Using VASP 6.6.1 and r2SCAN, I worked out the mean nearest-neighbour distance, bulk modulus, density and lattice parameter c of 10 crystals of space group C2. The results are gathered in the table.

```
crystal,mean nearest-neighbour distance (Å),bulk modulus (GPa),density (g/cm³),c (Å)
Al3GaOs2,2.577,208.7,10.6,4.982
Al3GaRu2,2.564,185.1,7.1,4.961
In2Ag2Te3Se,2.703,43.6,5.8,6.405
Al3GaFe2,2.482,162.3,5.8,4.815
In2Ag2TeSe3,2.648,48.1,5.7,6.273
Cd2Si2SbAs3,2.464,63.3,5.1,6.068
Ga2Cu2TeS3,2.338,74.6,4.9,5.516
Cd2Ge2AsP3,2.405,71.0,4.8,5.836
LaYSi2O7,1.753,131.4,4.4,4.734
Mg2Ge2SbAs2P,2.451,58.2,4.0,6.044
```

I see a general tendency for the bulk modulus to be lower when the lattice parameter c is larger. It is a tendency, not a law. The rule does not hold for Al3GaOs2 compared with LaYSi2O7. Its lattice parameter c is larger (4.982 Å versus 4.734 Å), but its bulk modulus is higher (208.7 GPa versus 131.4 GPa).